# Calculated electron affinity, minimum direct gap and ionisation energy of films with (001) faces

For 9 films with (001) faces, the table gives the electron affinity, minimum direct gap and ionisation energy. These are calculated values, obtained with HSE06@PBE in GPAW. All calculations start from structures relaxed with PBEsol.

```
crystal,crystal structure,film,electron affinity (eV),minimum direct gap (eV),ionisation energy (eV)
MgS(001),rock salt,10.4 Å,2.224,4.39,6.24
Ir2SbAsS2(001),P2_1,11.8 Å,4.385,1.03,5.39
CdBiS2Cl(001),Pnma,18.8 Å,3.752,1.86,5.61
ZnO(001),rock salt,8.5 Å,4.009,3.75,6.54
Si(001),diamond,"8.2 Å, H-capped",3.374,2.14,5.52
MgO(001),–,"8 Å, Mg at the surface",1.382,5.15,6.53
ZnWO4(001),P2/c,9.8 Å,4.305,4.92,9.05
RbH(001),rock salt,11.9 Å,0.669,4.04,4.20
SiO2(001),P4_12_12,5.2 Å,4.152,5.17,9.31
```

There is a tendency for the ionisation energy and the minimum direct gap to rise together, so a higher ionisation energy usually comes with a larger minimum direct gap. One exception is CdBiS2Cl(001), with an ionisation energy of 5.61 eV and a minimum direct gap of 1.86 eV, compared with RbH(001), with an ionisation energy of 4.20 eV and a minimum direct gap of 4.04 eV. Its ionisation energy is higher, but its minimum direct gap is smaller.

Averaged over the 4 crystals that contain oxygen, the minimum direct gap is 4.75 eV. For the rest of the table it is 2.69 eV. The minimum direct gap spans from 1.03 eV for Ir2SbAsS2(001) to 5.17 eV for SiO2(001).